### A look at the density and volume per atom of crystals that contain arsenic

I ran r2SCAN calculations in VASP 6.6.1 for 14 crystals that contain arsenic, and the table collects the resulting density and volume per atom. Unlike the other values, the mean atomic mass comes straight from the chemical formula.

```
crystal             mean atomic mass (u)  density (g/cm³)  volume per atom (Å³)
As2O3 (Fd-3m)                      39.57             3.81                 17.26
Si3As2 (P-3m1)                     46.82             4.18                 18.60
Ga4As3P (Pmm2)                     66.83             5.03                 22.08
GaAs (zinc blende)                 72.32             5.28                 22.75
Ga2SbAs (R3m)                      84.03             5.41                 25.81
CdGeAs2 (P-4m2)                    83.72             5.46                 25.46
InAs (wurtzite)                    94.87             5.52                 28.53
In4SbAs3 (P-4m2)                  100.73             5.55                 30.14
AsH (rock salt)                    37.96             5.72                 11.02
SiAs3 (Cu3Au type)                 63.21             5.72                 18.34
InAs (NiAs type)                   94.87             6.75                 23.35
SnAs (rock salt)                   96.82             6.76                 23.78
NbAs (I4_1md)                      83.91             7.92                 17.59
Fe3As (Fm-3m)                      60.61             9.24                 10.89
```

In4SbAs3 has the largest volume per atom here (30.14 Å³), while Fe3As sits at the other end with 10.89 Å³. The volume per atom and the mean atomic mass largely move in step: the larger the one, the higher the other, as a rule. The rule does not hold for Ga4As3P compared with NbAs. Its volume per atom is larger (22.08 Å³ versus 17.59 Å³), but its mean atomic mass is lower (66.83 u versus 83.91 u). A second exception involves As2O3 and Fe3As: As2O3 has the larger volume per atom (17.26 Å³ against 10.89 Å³), yet its mean atomic mass of 39.57 u is lower than the 60.61 u of Fe3As. Nearly equal volumes per atom need not mean similar mean atomic masses. As2O3 has 17.26 Å³ and 39.57 u, NbAs has 17.59 Å³ and 83.91 u. The 3 crystals that contain indium average 27.34 Å³ in volume per atom. The remaining ones average 19.42 Å³.